Below are the volume per atom, elastic constant C33 and density for 10 crystals of space group P3m1. All values come from MACE-MPA-0 calculations that I ran in MACE 0.3.16.

```
crystal     volume per atom (Å³)  C33 (GPa)  density (g/cm³)
HgSiSbN                    21.92      138.4              6.9
Zn5HgTe6                   30.99       85.0              5.8
Ga3SbAs4                   26.05       75.1              5.0
Zn3PbS4                    23.25       99.7              4.7
MgCdCuO3                   13.48      104.7              5.1
Mg2Cd2TeS3                 27.03       80.4              3.8
GaInSb2                    32.88       86.1              5.4
NiPdSi                     13.49      126.0              7.9
Co5Ru3                     12.23      413.4             10.1
HgSiAsN                    19.25      166.1              6.8
```

In general, a higher elastic constant C33 goes with a higher density in this set, with some exceptions. One exception is Zn3PbS4: its elastic constant C33 is higher than that of Zn5HgTe6 (99.7 GPa against 85.0 GPa), yet its density is lower (4.7 g/cm³ against 5.8 g/cm³).